## Computed mean nearest-neighbour distance and formation energy of selected crystals of space group C2/m

For 12 crystals of space group C2/m, the table reports the mean nearest-neighbour distance and formation energy, computed at the PET-MAD-S 1.6+D3(BJ) level in UPET.

| crystal | mean nearest-neighbour distance (Å) | formation energy (eV/atom) |
|---|---|---|
| CaMg3Cl8 | 2.53 | −2.348 |
| Sc4InN5 | 2.22 | −1.845 |
| Y2ScAlN4 | 2.24 | −1.820 |
| Sc2Al2GaN5 | 2.05 | −1.546 |
| BiBr3 | 2.87 | −1.039 |
| Mo2SeS3 | 2.42 | −0.988 |
| KHgSe | 2.92 | −0.844 |
| ZrSn3Se2S6 | 2.59 | −0.840 |
| Ga2SeS | 2.36 | −0.763 |
| Bi4Te3Se3 | 2.95 | −0.364 |
| BiSbTe3 | 3.01 | −0.224 |
| Sb4Te3Se3 | 2.88 | −0.202 |

Within the table, the mean nearest-neighbour distance is largest for BiSbTe3, at 3.01 Å, and smallest for Sc2Al2GaN5, at 2.05 Å. In general, a larger mean nearest-neighbour distance is accompanied by a higher formation energy, with some exceptions. The tendency does not hold for BiBr3 and Ga2SeS. Although the mean nearest-neighbour distance of BiBr3 is larger (2.87 Å compared with 2.36 Å), its formation energy, −1.039 eV/atom, is lower than that of Ga2SeS, −0.763 eV/atom. Another exception is found for CaMg3Cl8 and Sc2Al2GaN5. Of the two, CaMg3Cl8 has the larger mean nearest-neighbour distance, at 2.53 Å against 2.05 Å, while its formation energy (−2.348 eV/atom) is lower than that of Sc2Al2GaN5 (−1.546 eV/atom).